## Crystals that contain copper: band gap and formation energy

The table lists the band gap and formation energy of 12 crystals that contain copper, calculated with HSE06 in VASP 6.6.1. The mean atomic mass follows directly from each formula.

\begin{tabular}{lrrrr}
\hline
crystal & structure & band gap (eV) & formation energy (eV/atom) & mean atomic mass (u) \\
\hline
CuAu & CsCl type & 0.00 & -0.07 & 130.26 \\
Cu2HgSnS4 & I-42m & 0.85 & -0.39 & 71.83 \\
Cu2HgSiTe3S & Cm & 0.92 & -0.29 & 96.33 \\
CdCu2SnSe2S2 & Amm2 & 0.99 & -0.51 & 72.53 \\
CdCu2SnSe2S2 & Pc & 0.99 & -0.51 & 72.53 \\
AlCdCuHgSe4 & I-4 & 1.21 & -0.67 & 89.93 \\
ZnInCdCuS4 & I-4 & 1.81 & -0.73 & 60.55 \\
CuBSeS & I2\_12\_12\_1 & 2.58 & -0.34 & 46.35 \\
Cu2SiS3 & Cc & 2.61 & -0.57 & 41.89 \\
LaAlCu2O4 & C2/m & 2.64 & -2.14 & 44.62 \\
AlGaCu2O4 & P2/m & 3.00 & -1.83 & 35.97 \\
AlCuS2 & I-42d & 3.16 & -0.97 & 38.66 \\
\hline
\end{tabular}

In most cases, the crystals with the higher mean atomic mass have the smaller band gap. AlCdCuHgSe4 and Cu2HgSnS4 run against this: AlCdCuHgSe4 has the higher mean atomic mass (89.93 u against 71.83 u), yet its band gap is larger (1.21 eV against 0.85 eV). Of all entries, AlCuS2 has the largest band gap (3.16 eV) and CuAu the smallest (0.00 eV).